Density, mean nearest-neighbour distance and effective electron mass for a set of crystals that contain yttrium

The data set covers 16 crystals that contain yttrium. For each of them the table gives the density, mean nearest-neighbour distance and effective electron mass, calculated with PBEsol in the unnamed code.

| crystal | density (g/cm³) | mean nearest-neighbour distance (Å) | electron mass (mₑ) |
|---|---|---|---|
| YB3O6 (Ibam) | 3.713 | 1.48 | 0.866 |
| YSc2Ga2N5 (I-4m2) | 4.724 | 2.05 | 0.809 |
| LaY2GaO6 (P3m1) | 6.133 | 2.21 | 0.639 |
| La3YAl4O12 (Im-3m) | 6.351 | 2.03 | 0.518 |
| LiYO2 (P6_3/mmc) | 3.584 | 1.90 | 0.496 |
| LuYAl2O6 (P4/mmm) | 6.983 | 1.98 | 0.442 |
| YSc2Ga2InN6 (Cm) | 6.260 | 2.18 | 0.432 |
| YGaO3 (C2/m) | 5.126 | 1.92 | 0.388 |
| YAlIn2O6 (R3) | 6.233 | 2.00 | 0.302 |
| YSc2In3N6 (Imm2) | 6.760 | 2.27 | 0.258 |
| YSc8Ga2InN12 (C2/m) | 5.319 | 2.20 | 0.251 |
| YAl3Ga2N6 (Cm) | 4.584 | 1.93 | 0.247 |
| YAl2Ga3N6 (P3m1) | 5.018 | 1.95 | 0.240 |
| YCuSeO (P4/nmm) | 6.488 | 2.35 | 0.230 |
| YInCdO4 (R3m) | 6.019 | 2.18 | 0.199 |
| YGa3N4 (Cm) | 5.691 | 1.98 | 0.164 |

The mean nearest-neighbour distance ranges from 1.48 Å for YB3O6 up to 2.35 Å for YCuSeO. Most crystals with a larger mean nearest-neighbour distance also come out with a higher density.

Against this tendency, the density of YSc8Ga2InN12 (5.319 g/cm³) is lower than that of LuYAl2O6 (6.983 g/cm³), although YSc8Ga2InN12 has a larger mean nearest-neighbour distance (2.20 Å against 1.98 Å). With mean nearest-neighbour distance values of 2.05 Å and 2.03 Å, YSc2Ga2N5 and La3YAl4O12 are almost alike in this respect. Their density values, 4.724 g/cm³ and 6.351 g/cm³, are not.